Density, volume per atom, formation energy and band gap of crystals that contain gallium

For 9 crystals that contain gallium, we calculated the density, volume per atom, formation energy and band gap. The calculations used HSE06 and were carried out in the unnamed code.

| crystal | density (g/cm³) | volume per atom (Å³) | formation energy (eV/atom) | band gap (eV) |
|---|---|---|---|---|
| Ba2NbGaO6 (P4/mmm) | 6.722 | 13.174 | −2.7180 | 2.083 |
| ScGaB2O6 (R-3) | 4.157 | 9.279 | −2.7088 | 6.508 |
| ScAlGa2O6 (C2/m) | 5.050 | 10.107 | −2.5219 | 3.610 |
| GaHO2 (Pnma) | 5.181 | 8.231 | −1.6318 | 5.449 |
| Ga4InP5 (R3m) | 4.252 | 21.426 | −0.4597 | 2.011 |
| Ga6SbAsP4 (C222) | 4.628 | 22.093 | −0.4261 | 1.523 |
| ScGa3C3 (P6_3/mmc) | 5.713 | 12.048 | −0.0044 | 1.093 |
| Ga3In5 (Fmmm) | 6.848 | 23.740 | 0.0544 | 0.000 |
| Ga7In (I4/mmm) | 6.378 | 19.619 | 0.0739 | 0.000 |

The formation energy of Ba2NbGaO6 is −2.7180 eV/atom, and that of ScGaB2O6 is −2.7088 eV/atom. These are nearly the same. The band gap, 2.083 eV against 6.508 eV, is clearly not. There is a clear tendency here. The band gap is usually smaller when the formation energy is higher. Compare GaHO2 with Ba2NbGaO6. The formation energy is −1.6318 eV/atom for GaHO2 and −2.7180 eV/atom for Ba2NbGaO6. The band gap is 5.449 eV for GaHO2 and 2.083 eV for Ba2NbGaO6. So GaHO2 has the higher formation energy but the larger band gap. Crystals that contain oxygen number 4 here. They have a mean band gap of 4.412 eV, while the others have one of 0.925 eV.